Here are 14 sheets that contain bromine with their minimum direct gap and effective electron mass. Every value comes from a rev-vdW-DF2 calculation in VASP 6.6.1.

```
crystal             form  minimum direct gap (eV)  electron mass (mₑ)
Ge2PBr      single layer                     1.22                 0.2
In2IBr          3 layers                     1.47                 0.2
InBr            3 layers                     1.58                 0.2
Ge2BrN          2 layers                     1.13                 0.3
Bi2BrClO2   single layer                     3.03                 0.3
PbBr2           2 layers                     2.73                 0.3
Cd3Br4Cl2       2 layers                     3.10                 0.3
In2BrCl     single layer                     2.45                 0.3
CdSnI3Br        2 layers                     2.08                 0.4
BiBr3           2 layers                     2.80                 0.5
AlTlBr4         2 layers                     3.03                 0.6
Al2InTlBr8      2 layers                     2.29                 0.6
MoBr2O2         2 layers                     1.12                 0.7
AuBr            2 layers                     1.57                 0.7
```

Cd3Br4Cl2 has the largest minimum direct gap in the table, 3.10 eV, while MoBr2O2 has the smallest, 1.12 eV. Plot effective electron mass against minimum direct gap for this set and you get a scatter without an obvious trend.